## Calculated formation energy, net spin moment per atom and lattice parameter a of crystals of space group Imma that contain germanium

This table covers 10 crystals of space group Imma that contain germanium. Its columns give the formation energy, net spin moment per atom and lattice parameter a, computed with PBE+U using VASP.

```
crystal     formation energy (eV/atom)  net moment per atom (μB)  a (Å)
CoCuGeO4                         -1.51                      0.29   5.86
CrCo3Ge2O8                       -1.72                      0.86   5.90
MgNiGeO4                         -2.19                      0.00   5.93
MnCo3Ge2O8                       -1.76                      0.14   6.00
Mn3NiGe2O8                       -1.98                      0.21   6.00
MnFeGeO4                         -1.95                      0.00   6.05
MnNiGeO4                         -1.86                      0.00   6.05
Mn3FeGe2O8                       -2.03                      0.07   6.07
EuRh3Ge2                         -0.71                      1.16   7.44
GdRh2IrGe2                       -0.75                      1.18   7.52
```

Sorting by formation energy does not sort the lattice parameter a. The two look unrelated in this set of crystals. In the table, GdRh2IrGe2 has the largest lattice parameter a. That value is 7.52 Å. At the other end sits CoCuGeO4, with 5.86 Å.

These numbers do not show which crystals can actually be made. A few of them exist only on paper.